## Calculated formation energy, density of states near the Fermi level and lattice parameter a for crystals of space group P-4m2 that contain antimony

The numbers in this table are calculated, not measured: formation energy, density of states near the Fermi level and lattice parameter a for 14 crystals of space group P-4m2 that contain antimony, from PBEsol runs in the unnamed plane-wave code. The column for mean atomic mass is just taken from the formula, no calculation involved.

<table>
<tr><th>crystal</th><th>formation energy (eV/atom)</th><th>DOS within 0.2 eV of the Fermi level (states/eV per atom)</th><th>mean atomic mass (u)</th><th>a (Å)</th></tr>
<tr><td>In2Cu2SnSb</td><td>0.00</td><td>0.337</td><td>99.5</td><td>4.51</td></tr>
<tr><td>AlSbAs2</td><td>0.08</td><td>0.366</td><td>74.6</td><td>4.13</td></tr>
<tr><td>Ca2AgAuSb4</td><td>-0.54</td><td>0.471</td><td>109.0</td><td>4.43</td></tr>
<tr><td>LiLa2NiSb4</td><td>-0.85</td><td>0.392</td><td>103.8</td><td>4.40</td></tr>
<tr><td>In2Ag2SnSb</td><td>0.00</td><td>0.379</td><td>114.3</td><td>4.71</td></tr>
<tr><td>La2GaNiSb4</td><td>-0.69</td><td>0.371</td><td>111.7</td><td>4.39</td></tr>
<tr><td>La2AgAuSb4</td><td>-0.80</td><td>0.281</td><td>133.7</td><td>4.40</td></tr>
<tr><td>La2InNiSb4</td><td>-0.66</td><td>0.282</td><td>117.3</td><td>4.35</td></tr>
<tr><td>In2Au2SnSb</td><td>-0.15</td><td>0.399</td><td>144.0</td><td>4.68</td></tr>
<tr><td>Y2AgAuSb4</td><td>-0.70</td><td>0.294</td><td>121.2</td><td>4.30</td></tr>
<tr><td>Sm2AgAuSb4</td><td>-0.69</td><td>2.157</td><td>136.6</td><td>4.40</td></tr>
<tr><td>V2AgSb3</td><td>0.04</td><td>0.568</td><td>95.8</td><td>3.78</td></tr>
<tr><td>Ta2AgSb3</td><td>0.00</td><td>0.504</td><td>139.2</td><td>3.83</td></tr>
<tr><td>Hf2AgSb3</td><td>-0.38</td><td>0.490</td><td>138.4</td><td>3.95</td></tr>
</table>

The lattice parameter a of In2Ag2SnSb is largest in the table at 4.71 Å, while that of V2AgSb3 is smallest at 3.78 Å. There is no obvious pattern linking lattice parameter a to density of states near the Fermi level among these crystals. Among the crystals, 3 contain tin. Their mean lattice parameter a is 4.63 Å, against 4.21 Å for the remaining ones. In the series In2Cu2SnSb 4.51 Å, In2Ag2SnSb 4.71 Å, In2Au2SnSb 4.68 Å, one element moves down its group, but the lattice parameter a neither rises nor falls all the way.